On the mean nearest-neighbour distance and density of crystals that contain nickel

Calculations with MACE-MPA-0 in MACE 0.3.16 were made for 8 crystals that contain nickel, and the mean nearest-neighbour distance and density obtained from them are listed below. Unlike the other columns, the mean atomic mass was not calculated but taken from the chemical formula.

```
crystal,structure,mean nearest-neighbour distance (Å),mean atomic mass (u),density (g/cm³)
CoNi,P4/nmm,2.48,58.81,8.924
NiCu2Se3,P-6m2,2.35,70.45,5.952
CoNi2O4,spinel,1.94,34.33,5.562
MnNi4Pd2Pt,Pmmm,2.61,87.20,11.082
NiCu5,C2/m,2.55,62.74,8.817
LaNiO3,R-3c,2.07,49.12,6.867
Al2NiCu5,R-3m,2.50,53.80,7.269
Ni3Ru5Si2Ge2,Pm,2.43,73.57,9.582
```

In most cases, a crystal with a larger mean nearest-neighbour distance than another also had a higher density. This did not hold for NiCu5 and Ni3Ru5Si2Ge2. The mean nearest-neighbour distance of NiCu5 was larger (2.55 Å against 2.43 Å), while its density was lower (8.817 g/cm³ against 9.582 g/cm³). The values of the mean nearest-neighbour distance spanned the range between CoNi2O4, with 1.94 Å, and MnNi4Pd2Pt, with 2.61 Å.